### Hafnium vacancies compared by maximum shift of a host atom, outward shift of the neighbours and defect formation energy

The table below lists the maximum shift of a host atom, outward shift of the neighbours and defect formation energy of 9 hafnium vacancies, calculated with PET-OMat-S in UPET 0.3.1.

| crystal | crystal structure | defect | max. shift of a host atom (Å) | mean outward shift of neighbours (Å) | defect formation energy (eV) |
|---|---|---|---|---|---|
| Hf3TiN4 | C2/m | Hf vacancy (site 3 of 4), cell of 47 atoms | 0.139 | 0.05 | 2.49 |
| BaSr2Hf3O9 | P4/mmm | Hf vacancy (site 1 of 2), cell of 29 atoms | 0.237 | 0.07 | 16.51 |
| ZrHfN2 | P-6m2 | Hf vacancy, cell of 35 atoms | 0.129 | 0.12 | 3.74 |
| Hf4Co7Ge6 | Im-3m | Hf vacancy, cell of 33 atoms | 0.152 | −0.06 | 2.86 |
| Hf | fcc | Hf vacancy, cell of 26 atoms | 0.067 | 0.07 | 1.52 |
| Hf2SiSnO8 | I-4m2 | Hf vacancy (8-fold site), cell of 23 atoms | 0.393 | 0.27 | 17.24 |
| Hf5Si3 | P6_3/mcm | Hf vacancy (15-fold site), cell of 31 atoms | 0.091 | 0.00 | 2.42 |
| Zr2HfN3 | P-3m1 | Hf vacancy, cell of 35 atoms | 0.121 | 0.12 | 2.81 |
| HfNb2O6 | P4_2/mnm | Hf vacancy, cell of 35 atoms | 0.395 | 0.16 | 4.09 |

The maximum shift of a host atom and the defect formation energy move largely in step, and a higher defect formation energy is found mostly among the crystals whose maximum shift of a host atom is larger. Among the crystals that break the pattern are the Hf vacancy in Hf3TiN4 and the Hf vacancy in ZrHfN2, where a larger maximum shift of a host atom for the Hf vacancy in Hf3TiN4 (0.139 Å against 0.129 Å) goes with a lower defect formation energy (2.49 eV against 3.74 eV).

The energies listed are for neutral defects, with atoms exchanged against the pure elements.